## Crystals of space group P4/mmm that contain carbon compared by minimum optical phonon frequency and elastic constant C11

For this comparison I took 18 crystals of space group P4/mmm that contain carbon and calculated their minimum optical phonon frequency and elastic constant C11 with MACE-MPA-0, using MACE 0.3.16.

| crystal | min. optical phonon at Γ (cm⁻¹) | C11 (GPa) |
|---|---|---|
| TiTaNb2C4 | 143.62 | 678 |
| TiVC2 | 241.33 | 570 |
| HfTiC2 | 196.64 | 498 |
| TiCrC2 | 192.13 | 477 |
| Al2Os6C | -62.75 | 399 |
| Zr2BC | 165.58 | 388 |
| MgTiCo6C2 | 100.99 | 360 |
| Cr2Fe2C | -26.09 | 358 |
| Al2Co6C | 121.96 | 343 |
| NbCrCN | -133.03 | 336 |
| V6Zn2SeC | -185.40 | 319 |
| TiNbAsC | -221.49 | 315 |
| AlCdNi6C2 | 59.92 | 300 |
| LaNbC2 | -277.51 | 285 |
| Cr2FeSnC | 45.23 | 266 |
| ZrAlSiC | -277.41 | 211 |
| Sc6ZnInC2 | 97.93 | 186 |
| In2CO | -44.02 | 184 |

I see a general tendency for the minimum optical phonon frequency to be higher when the elastic constant C11 is higher. It is a tendency, not a law. The tendency does not hold for NbCrCN compared with Sc6ZnInC2. Although the elastic constant C11 of NbCrCN is higher (336 GPa against 186 GPa), its minimum optical phonon frequency, -133.03 cm⁻¹, is lower than the 97.93 cm⁻¹ of Sc6ZnInC2. If I sort the table by elastic constant C11, TiTaNb2C4 comes out on top at 678 GPa and In2CO at the bottom at 184 GPa. The 6 crystals that contain titanium have a mean elastic constant C11 of 483 GPa, the others one of 298 GPa. The negative numbers among these phonon frequencies stand for imaginary ones. Their presence means this form of the structure is not stable.